## Calculated density, density of states near the Fermi level and volume per atom for elemental crystals

Below you'll find density, density of states near the Fermi level and volume per atom for 12 elemental crystals. These are calculated values. I used CP2K with rev-vdW-DF2.

```
crystal  structure  density (g/cm³)  DOS within 0.2 eV of the Fermi level (states/eV per atom)  volume per atom (Å³)
Na             bcc             1.04                                                        0.4                  36.9
Sb             hcp             7.05                                                        0.7                  28.7
Lu             hcp            10.51                                                        1.7                  27.6
In             bcc             6.92                                                        0.5                  27.6
Nb             fcc             8.30                                                        1.5                  18.6
Ta             hcp            16.28                                                        1.3                  18.5
Au             bcc            18.54                                                        0.3                  17.6
Pt            R-3m            20.79                                                        1.9                  15.6
Pd             hcp            11.61                                                        2.4                  15.2
Ir          I4/mmm            21.62                                                        1.2                  14.8
Re             hcp            20.98                                                        0.8                  14.7
Rh          I4/mmm            11.94                                                        1.5                  14.3
```

There is a rough inverse trend. A higher density mostly comes with a smaller volume per atom. Rh and Pt are a counterexample. With 20.79 g/cm³ against 11.94 g/cm³, Pt has the higher density. But its volume per atom is larger: 15.6 Å³, against 14.3 Å³ for Rh. Pt comes out denser than Rh. Its volume per atom is larger, but its mean atomic mass is higher: 195 u against 103 u. That is the whole reason.